Calculated formation energy and mean nearest-neighbour distance of crystals of space group P-3m1

We calculated the formation energy and mean nearest-neighbour distance of 7 crystals of space group P-3m1. The method was PET-OMat-S, and the runs were done in UPET.

```
crystal   formation energy (eV/atom)  mean nearest-neighbour distance (Å)
Al3Co2Ni                     -0.6003                                 2.47
Sn2PbTe3                     -0.3338                                 3.22
Y2GaH9                       -0.0622                                 1.89
CoCu5Sn6                     -0.0192                                 2.62
Ga2InN3                       0.1081                                 2.19
TaV                           0.3219                                 2.69
MgAu2C2                       1.1712                                 2.28
```

MgAu2C2 has the highest formation energy here, 1.1712 eV/atom. Al3Co2Ni has the lowest, -0.6003 eV/atom. Now compare the formation energy with the mean nearest-neighbour distance. In this table there is no clear relation between them.